HSEsol calculations in the unnamed plane-wave code give the maximum atomic spin moments of the 15 crystals that contain manganese listed here. Relaxation of the structures was done separately, with PBEsol. Unlike the other columns, the mean atomic mass comes from the formula alone.

```
crystal,mean atomic mass (u),max. spin moment of an atom (μB)
BaMn2Pb2 (I4/mmm),132,4.386
Ba2Mn2Bi2O (P6_3/mmc),117,3.840
BaMn2In2 (I4/mmm),95,4.544
Mn2TeSe (C222),79,4.250
Ba2Mn2As2O (P6_3/mmc),79,3.900
SrMnTeO (Cmcm),72,3.603
MnCdSeS (R3m),70,4.404
MnAlBi2O6 (R3),60,3.444
MnAlFe2 (Heusler),48,3.394
Cs3Mn2CrF12 (Amm2),44,3.276
LuScMn4O8 (C2/m),41,3.747
Sr2MnGaO5F (Pmmm),40,2.521
Sr2ScMnO5F (Pmmm),37,2.580
Sr2MnAlO5F (Pmmm),36,2.504
MnCr2O4 (spinel),32,3.957
```

At 4.544 μB, the maximum atomic spin moment of BaMn2In2 is the largest in the table. At 2.504 μB, that of Sr2MnAlO5F is the smallest. In most cases, the crystals with the higher mean atomic mass also have the larger maximum atomic spin moment.

Against this tendency, MnAlFe2 has a higher mean atomic mass than MnCr2O4 (48 u against 32 u) and yet a smaller maximum atomic spin moment (3.394 μB against 3.957 μB). One more counterexample is given by Ba2Mn2Bi2O and MnCdSeS. The mean atomic mass of Ba2Mn2Bi2O, 117 u, is higher than the 70 u of MnCdSeS, yet the maximum atomic spin moment of Ba2Mn2Bi2O, 3.840 μB, is smaller than the 4.404 μB of MnCdSeS. The 4 crystals that contain fluorine have a mean maximum atomic spin moment of 2.720 μB, the others one of 3.952 μB.